This table presents the effective electron mass, mean nearest-neighbour distance and effective hole mass of 8 crystals that contain tin. The values were computed with PBEsol using VASP 6.6.1.

| crystal | structure | electron mass (mₑ) | mean nearest-neighbour distance (Å) | hole mass (mₑ) |
|---|---|---|---|---|
| Si2SnS3O3 | P1 | 0.46 | 1.8312 | 1.9 |
| Si3Sn3N8 | C2 | 0.25 | 1.8010 | 1.4 |
| CdSnSe2 | R3m | 0.14 | 2.6927 | 0.7 |
| Zr2NiPtSn2 | R3m | 0.84 | 2.6477 | 0.6 |
| Hf2TiSnO8 | Immm | 0.74 | 2.0071 | 1.8 |
| GeSnS4 | I-4 | 0.33 | 2.2555 | 0.6 |
| Ca3Ti2SnO9 | Cmmm | 1.21 | 2.0498 | 1.2 |
| Zn2SiSnAs4 | I-4 | 0.04 | 2.4254 | 0.1 |

Among the crystals in the table, CdSnSe2 has the largest mean nearest-neighbour distance, at 2.6927 Å, while Si3Sn3N8 has the smallest, at 1.8010 Å. As a rule, those crystals whose effective hole mass is larger have a mean nearest-neighbour distance that is smaller. Not every crystal fits. CdSnSe2 has a larger effective hole mass than Zn2SiSnAs4 (0.7 mₑ against 0.1 mₑ), but a larger mean nearest-neighbour distance (2.6927 Å against 2.4254 Å).